**Table of formation energy and band gap for crystals that contain strontium**

This entry gives formation energy and band gap for 13 crystals that contain strontium. The values come from LDA calculations in VASP 6.6.1.

| crystal | structure | formation energy (eV/atom) | band gap (eV) |
|---|---|---|---|
| SrSiCO | P3m1 | -0.0737 | 0.0 |
| SrAlGeH | P3m1 | -0.6160 | 0.4 |
| SrGeSe3 | cubic perovskite | -0.7003 | 0.0 |
| Sr2CaPb3O9 | Cmmm | -1.9265 | 0.0 |
| SrFe2PbO6 | P4/mmm | -1.9325 | 0.0 |
| Sr2SnPbO6 | P4/mmm | -2.2687 | 0.0 |
| Sr2TaBiO6 | P4/mmm | -2.6539 | 0.0 |
| Sr2MnMoO6 | P4/mmm | -2.8040 | 0.0 |
| Sr2HfPbO6 | Amm2 | -2.8757 | 1.1 |
| Sr2TiSnO6 | Amm2 | -3.0891 | 2.2 |
| SrZr2PbO6 | P4/mmm | -3.2201 | 3.1 |
| SrZr2PbO6 | Cmmm | -3.2612 | 2.9 |
| SrZrAl2O6 | R32 | -3.4706 | 3.6 |

The formation energy of SrSiCO is -0.0737 eV/atom, the highest here. The formation energy of SrZrAl2O6 is -3.4706 eV/atom, the lowest here. Formation energy and band gap tend to move in opposite directions. Where the formation energy is higher, the band gap is mostly smaller. SrAlGeH goes against this: its formation energy is higher than that of Sr2SnPbO6 (-0.6160 eV/atom against -2.2687 eV/atom), yet its band gap is larger (0.4 eV against 0.0 eV).